The density of states near the Fermi level, lattice parameter b and lattice parameter a shown for these 10 crystals of space group Ccce are calculated values, obtained with PBE in Quantum ESPRESSO.

| crystal | DOS within 0.2 eV of the Fermi level (states/eV per atom) | b (Å) | a (Å) |
|---|---|---|---|
| In4Ag | 0.410 | 12.55 | 6.4436 |
| In4Au | 0.402 | 12.37 | 6.4151 |
| In4Cu | 0.383 | 12.11 | 6.2670 |
| PdSb4 | 0.621 | 12.07 | 6.4576 |
| In4Pd | 0.508 | 12.04 | 6.3839 |
| AuSn4 | 0.456 | 11.99 | 6.6857 |
| IrSn4 | 0.406 | 11.69 | 6.4242 |
| PdSn4 | 0.336 | 11.68 | 6.5445 |
| PtSn4 | 0.347 | 11.59 | 6.5408 |
| Mg4Pd | 0.415 | 11.53 | 6.2272 |

At the top stands In4Ag, whose lattice parameter b of 12.55 Å is the largest in the table. At the other end lies Mg4Pd, at 11.53 Å. Set against each other, the densities of states near the Fermi level and lattice parameters b of these crystals scatter without a clear pattern. No simple trend in lattice parameter b appears down the group: In4Cu 12.11 Å, In4Ag 12.55 Å, In4Au 12.37 Å. Splitting the table helps: the 4 entries that contain indium average 12.27 Å in lattice parameter b, the remaining ones 11.76 Å.